**Crystals of space group Im-3m: calculated longitudinal speed of sound and elastic constant C11**

I ran MACE-MPA-0 calculations in MACE for 10 crystals of space group Im-3m and collected their longitudinal speed of sound and elastic constant C11 in the table below. I derived the mean atomic mass from each formula. It is not an output of the calculations.

\begin{tabular}{lrrr}
\hline
crystal & longitudinal speed of sound (km/s) & C11 (GPa) & mean atomic mass (u) \\
\hline
Mn3FeRu12 & 6.43 & 400.2 & 89.6 \\
Ta3Mo5 & 5.65 & 494.6 & 127.8 \\
Ca3Cu8 & 4.33 & 97.6 & 57.1 \\
Cs4SnPb3Br12 & 2.70 & 44.0 & 111.5 \\
Cs4GePb3Br12 & 2.73 & 44.1 & 109.2 \\
V7Rh & 6.29 & 301.4 & 57.4 \\
Ga4Co & 4.77 & 147.3 & 67.6 \\
Cs4CaPb3Br12 & 2.72 & 43.0 & 107.6 \\
Fe7W & 5.72 & 275.9 & 71.8 \\
AgTe3 & 3.22 & 101.3 & 122.7 \\
\hline
\end{tabular}

- In general, a higher longitudinal speed of sound goes with a higher elastic constant C11 in this set, with some exceptions.
- One exception is V7Rh: its longitudinal speed of sound is higher than that of Ta3Mo5 (6.29 km/s against 5.65 km/s), yet its elastic constant C11 is lower (301.4 GPa against 494.6 GPa).
- Averaged over the 3 crystals that contain lead, the longitudinal speed of sound is 2.72 km/s, against 5.20 km/s for the rest.